## The maximum zone-centre phonon frequency without LO shift, volume per atom and minimum optical phonon frequency of crystals of space group C2/m

This table gathers the maximum zone-centre phonon frequency without LO shift, volume per atom and minimum optical phonon frequency of 9 crystals of space group C2/m, all computed at the PET-OMat-S level with UPET.

```
crystal,"max. phonon at Γ, no LO shift (cm⁻¹)",volume per atom (Å³),min. optical phonon at Γ (cm⁻¹)
Ti2AlN3,640,9.3,197
Ti5VN6,602,9.5,92
Co3Ru,237,11.6,115
Ni4Pt3,249,13.1,89
Fe3CoPt4,236,13.9,56
V2Cu2O7,881,15.0,35
Ta2W2Mo3,229,16.5,87
SrAl2Ga2,367,22.1,54
HfAg2PbS4,294,23.3,34
```

Of all the entries, HfAg2PbS4 shows the largest volume per atom and Ti2AlN3 the smallest: 23.3 Å³ against 9.3 Å³. The table points to an inverse tendency: the minimum optical phonon frequency mostly declines as the volume per atom grows. The tendency does not hold everywhere. For Co3Ru, the volume per atom is 11.6 Å³, above the 9.5 Å³ of Ti5VN6, but the minimum optical phonon frequency of Co3Ru, 115 cm⁻¹, is higher than that of Ti5VN6, 92 cm⁻¹.